Films that contain iron: net spin moment per atom, work function and density of states near the Fermi level

In this section we turn to 11 films that contain iron, whose net spin moment per atom, work function and density of states near the Fermi level were calculated with LDA using SIESTA and are set out in the table below. It should be said that the structures were not relaxed in these calculations but had been relaxed beforehand with PBEsol.

| crystal | crystal structure | film | net moment per atom (μB) | work function (eV) | DOS within 0.2 eV of the Fermi level (states/eV per atom) |
|---|---|---|---|---|---|
| CaMnFeAs2(100) | I-4m2 | 5.7 Å | 0.9 | 3.57 | 0.79 |
| KMnFeAs2(110) | Cmme | 7.3 Å | 0.7 | 3.75 | 0.76 |
| FePd(11-20) | R-3m | 9.3 Å | 1.6 | 4.45 | 0.88 |
| FeNi3(311) | Cu3Au type | 5.3 Å | 1.2 | 4.52 | 1.17 |
| Fe3Sn(110) | Fm-3m | 8.4 Å | 1.7 | 4.60 | 0.96 |
| AlFe3(110) | Fm-3m | 4.0 Å | 1.6 | 4.68 | 0.89 |
| FeCo2Ni(110) | P4/mmm | 6.9 Å | 1.7 | 4.69 | 1.32 |
| FeCo2Ge(110) | Heusler | 4.0 Å | 1.2 | 4.79 | 0.90 |
| FeTe2(010) | – | 9 Å, Te at the surface | 0.3 | 4.83 | 1.03 |
| Fe3Ni2Pt(100) | Cmmm | 3.6 Å | 1.8 | 4.85 | 0.96 |
| Fe2NiPt(110) | Pmmm | 4.2 Å | 1.8 | 5.03 | 1.22 |

A tendency can be seen between the two properties, in that a higher density of states near the Fermi level usually comes with a larger work function. Compare FeNi3(311) and FeCo2Ge(110). Although the density of states near the Fermi level of FeNi3(311) is higher (1.17 states/eV per atom against 0.90 states/eV per atom), its work function (4.52 eV) is smaller than the 4.79 eV of FeCo2Ge(110). The 4 crystals that contain nickel have a mean density of states near the Fermi level of 1.17 states/eV per atom, whereas the others average 0.89 states/eV per atom.